Below are 11 crystals of space group Pm that contain sulfur. Their lattice parameter b and volume per atom were calculated with LDA. The program was GPAW 26.7.0.

```
crystal         b (Å)  volume per atom (Å³)
ZrHf3Pb4S12      3.69                  22.1
HfPtSe2S2        3.61                  20.3
ZrHfS6           3.55                  19.3
Zr3HfPb4S12      3.71                  22.2
Zn8Cd2Te5Se4S    4.12                  24.8
Zn8Cd2Te3Se4S3   4.02                  23.0
Mg3Zn2Cd3S8      3.94                  21.6
Zn4TeSe2S        3.95                  21.9
WMoS4            3.13                  17.0
Mg4Te2SeS        4.27                  27.5
Zn8Cd2TeSe4S5    3.93                  21.4
```

The lattice parameter b and the volume per atom tend to rise together. There may be exceptions. Not every pair follows the trend. For Mg3Zn2Cd3S8, the lattice parameter b is 3.94 Å and the volume per atom is 21.6 Å³. For ZrHf3Pb4S12, they are 3.69 Å and 22.1 Å³. So Mg3Zn2Cd3S8 has the larger lattice parameter b but the smaller volume per atom.

Zn4TeSe2S and Zr3HfPb4S12 also depart from the tendency: Zn4TeSe2S has the larger lattice parameter b (3.95 Å against 3.71 Å), yet its volume per atom is smaller (21.9 Å³ against 22.2 Å³). Group the crystals by whether they contain tellurium. There are 5 that do, with a mean volume per atom of 23.7 Å³. The others have a mean volume per atom of 20.4 Å³. No crystal in the table has a volume per atom above that of Mg4Te2SeS, which is 27.5 Å³. No crystal has one below that of WMoS4, which is 17.0 Å³.